### Table: minimum direct gaps of crystals that contain phosphorus

Using CP2K at the LDA level, we calculated the minimum direct gaps of 15 crystals that contain phosphorus. The values are listed below. Structural relaxation was done beforehand, with PBEsol. The mean atomic mass needs no calculation, since it follows from the formula alone.

```
crystal	minimum direct gap (eV)	mean atomic mass (u)
Cs4P2S5 (Cm)	2.1	68.54
Ga2AsP (F-43m)	0.8	61.34
Al2InAsP2 (P3m1)	1.5	50.94
Al5As4P (I-4)	1.9	46.56
Al4InAs2P3 (Imm2)	1.3	46.55
Al2GaInP4 (R3m)	1.1	45.30
GaAlP2 (P3m1)	1.4	39.66
FeP4 (C2/c)	0.9	35.95
Al7GaP8 (R3m)	2.0	31.65
Al3GaB2P6 (P31m)	1.3	29.84
B4As2PN (R3m)	0.2	29.76
GaPN2O (Cm)	3.6	28.94
Na3PS4 (I-43m)	2.0	28.52
B2PN (P3m1)	1.1	16.65
B4PN3 (Cm)	2.0	14.53
```

At the top of the range for minimum direct gap is GaPN2O, with 3.6 eV. At the bottom is B4As2PN, with 0.2 eV. In this table there is no clear relation between the mean atomic mass and the minimum direct gap. Compare GaPN2O and Na3PS4. Their mean atomic masses are close, 28.94 u and 28.52 u, yet their minimum direct gaps are not: 3.6 eV for GaPN2O against 2.0 eV for Na3PS4.